Poisson's ratio and minimum optical phonon frequency of crystals that contain titanium

For 10 crystals that contain titanium, Poisson's ratio and minimum optical phonon frequency were calculated with PBEsol in the unnamed plane-wave code, and the table gives the results.

| crystal | structure | Poisson's ratio | min. optical phonon at Γ (cm⁻¹) |
|---|---|---|---|
| TiTaB2 | P4/mmm | 0.2490 | 201.17 |
| Ti3NbCN3 | P4mm | 0.2315 | 160.79 |
| ZrHfTi2Si8 | Amm2 | 0.1907 | 145.42 |
| TiVWSi6 | P2 | 0.1808 | 142.64 |
| TiTaCu2 | Heusler | 0.4229 | 126.78 |
| TiTaGe | I4/mmm | 0.3845 | 116.00 |
| KTiS2 | P-3m1 | 0.2473 | 112.01 |
| Ti2TaBi | P4/mmm | 0.2791 | 102.09 |
| TiTaSi | P-62m | 0.2787 | 101.57 |
| Ti4InSnC2 | P-6m2 | 0.2068 | 69.04 |

At the ends of the Poisson's ratio range stand TiVWSi6, with 0.1808, and TiTaCu2, with 0.4229. Poisson's ratio and minimum optical phonon frequency show no clear relation in this table. Split by whether they contain tantalum, the crystals give mean Poisson's ratios of 0.3228 for the 5 that do and 0.2114 for the others.